The table below lists 14 tantalum vacancies with their maximum shift of a host atom, gap between filled and empty levels and defect formation energy, all calculated with PBEsol in VASP.

```
crystal    crystal structure                                                                 defect  max. shift of a host atom (Å)  gap between filled and empty levels (eV)  defect formation energy (eV)
LaYTa2O8                  C2                             Ta vacancy (site 2 of 2), cell of 23 atoms                           1.84                                     0.452                          13.1
Ta2O5                   C2/c                                           Ta vacancy, cell of 27 atoms                           1.81                                     0.826                          13.3
Ta3NbO10                  P1                             Ta vacancy (site 1 of 3), cell of 27 atoms                           1.73                                     1.143                          13.3
TaAgO3                  R-3c                                           Ta vacancy, cell of 39 atoms                           0.99                                     0.043                          12.7
Ta3VO10                  P-4                             Ta vacancy (4-fold site), cell of 27 atoms                           0.99                                     0.151                          17.3
LiTa2AgO6                 R3                             Ta vacancy (site 1 of 2), cell of 39 atoms                           0.92                                     0.000                          12.8
Ta2Cd2O7               Fd-3m                                           Ta vacancy, cell of 43 atoms                           0.79                                     0.000                          17.8
NaLiTa2O6                 R3                             Ta vacancy (site 1 of 2), cell of 39 atoms                           0.75                                     0.758                          17.3
NaTaGeO5                C2/c                                           Ta vacancy, cell of 31 atoms                           0.66                                     0.194                          18.9
LiTaGeO5                C2/c                                           Ta vacancy, cell of 31 atoms                           0.54                                     0.099                          19.3
LuScTa2O8                 C2                             Ta vacancy (site 1 of 2), cell of 23 atoms                           0.38                                     0.000                          16.8
Ba2TaAlO6              Fm-3m                                           Ta vacancy, cell of 39 atoms                           0.17                                     0.000                          17.0
TaAs2                   C2/m                                           Ta vacancy, cell of 35 atoms                           0.10                                     0.000                           2.4
TaFeSb                 I-4m2  Ta vacancy, −0.5% biaxial strain in the (001) plane, cell of 23 atoms                           0.03                                     0.000                           3.3
```

Looking at the maximum shift of a host atom, the Ta vacancy in LaYTa2O8 comes out on top with 1.84 Å, and the Ta vacancy in TaFeSb comes last with 0.03 Å. The gap between filled and empty levels and the maximum shift of a host atom mostly move together here. A crystal with a larger gap between filled and empty levels usually also has a larger maximum shift of a host atom. The trend does not hold for the Ta vacancy in LiTaGeO5 and the Ta vacancy in LiTa2AgO6. The gap between filled and empty levels is 0.099 eV for the Ta vacancy in LiTaGeO5 and 0.000 eV for the Ta vacancy in LiTa2AgO6, while the maximum shift of a host atom is 0.54 Å for the Ta vacancy in LiTaGeO5, which is smaller than the 0.92 Å of the Ta vacancy in LiTa2AgO6. For the defects, we take the neutral charge state and measure energies against the pure elements as the source and sink of atoms.